Crystals of space group Pmma that contain oxygen: mean nearest-neighbour distance and density

Calculations with MACE-MPA-0, carried out in MACE 0.3.16, yielded the mean nearest-neighbour distance and density of the 10 crystals of space group Pmma that contain oxygen shown in the table. The mean atomic mass is not a result of the calculations but follows from the chemical formula.

| crystal | mean atomic mass (u) | mean nearest-neighbour distance (Å) | density (g/cm³) |
|---|---|---|---|
| LaTiNO2 | 46.56 | 2.086 | 6.19 |
| ZrSiO4 | 30.55 | 1.742 | 2.14 |
| LaLuAl2O6 | 46.38 | 1.988 | 7.24 |
| YHfNO2 | 62.68 | 2.098 | 7.61 |
| BaSrPb2O6 | 73.53 | 2.277 | 7.68 |
| AlHgNO | 64.39 | 1.873 | 6.65 |
| NaLaZr2O6 | 44.03 | 2.179 | 5.25 |
| TaFePb2O6 | 74.72 | 2.124 | 9.33 |
| ZnCdSnO4 | 51.50 | 2.059 | 6.39 |
| Sr2SO | 55.82 | 2.724 | 4.12 |

In most cases, the mean atomic mass is higher where the density is higher. The tendency is not followed by LaLuAl2O6 and Sr2SO. Although the density of LaLuAl2O6 is higher (7.24 g/cm³ against 4.12 g/cm³), its mean atomic mass is lower than that of Sr2SO (46.38 u against 55.82 u).

Because density is determined by mean atomic mass and volume per atom, the heavier atoms of Sr2SO are outweighed by its larger volume per atom: 22.51 Å³, compared with 10.64 Å³ for LaLuAl2O6. Sr2SO is therefore less dense than LaLuAl2O6. Among the crystals listed, TaFePb2O6 has the highest density, at 9.33 g/cm³, and ZrSiO4 the lowest, at 2.14 g/cm³.